## Films with (001) faces that contain silver: calculated surface energy and mean nearest-neighbour distance

For 11 films with (001) faces that contain silver, the surface energy and mean nearest-neighbour distance were calculated in UPET at the PET-OMAD-S level and are listed below.

<table>
<tr><th>crystal</th><th>crystal structure</th><th>film</th><th>surface energy (J/m²)</th><th>mean nearest-neighbour distance (Å)</th></tr>
<tr><td>AgAu2Sn(001)</td><td>Cmcm</td><td>12.3 Å</td><td>0.572</td><td>2.89</td></tr>
<tr><td>ZrAg(001)</td><td>P4/nmm</td><td>19.6 Å</td><td>2.309</td><td>2.87</td></tr>
<tr><td>Ag(001)</td><td>fcc</td><td>10.1 Å</td><td>1.158</td><td>2.84</td></tr>
<tr><td>MgAg2(001)</td><td>Immm</td><td>17.7 Å</td><td>1.252</td><td>2.83</td></tr>
<tr><td>AgAu4(001)</td><td>Immm</td><td>22.1 Å</td><td>1.161</td><td>2.82</td></tr>
<tr><td>AgAu6(001)</td><td>C2/m</td><td>6.4 Å</td><td>1.220</td><td>2.74</td></tr>
<tr><td>Al3Ag(001)</td><td>C2/m</td><td>9.6 Å</td><td>0.966</td><td>2.74</td></tr>
<tr><td>AgCl(001)</td><td>rock salt</td><td>13.6 Å</td><td>0.187</td><td>2.70</td></tr>
<tr><td>CuAgSn(001)</td><td>I4/mmm</td><td>19.9 Å</td><td>0.726</td><td>2.67</td></tr>
<tr><td>Cu6Ag(001)</td><td>C2/m</td><td>17.2 Å</td><td>2.080</td><td>2.50</td></tr>
<tr><td>BaAgO2(001)</td><td>Cmcm</td><td>6.6 Å</td><td>0.722</td><td>2.17</td></tr>
</table>

Of all entries, AgAu2Sn(001) has the largest mean nearest-neighbour distance at 2.89 Å, while BaAgO2(001) has the smallest at 2.17 Å. There is no evident trend linking surface energy to mean nearest-neighbour distance in the data below. Close in mean nearest-neighbour distance (2.89 Å vs. 2.87 Å), AgAu2Sn(001) and ZrAg(001) still differ clearly in surface energy: 0.572 J/m² against 2.309 J/m².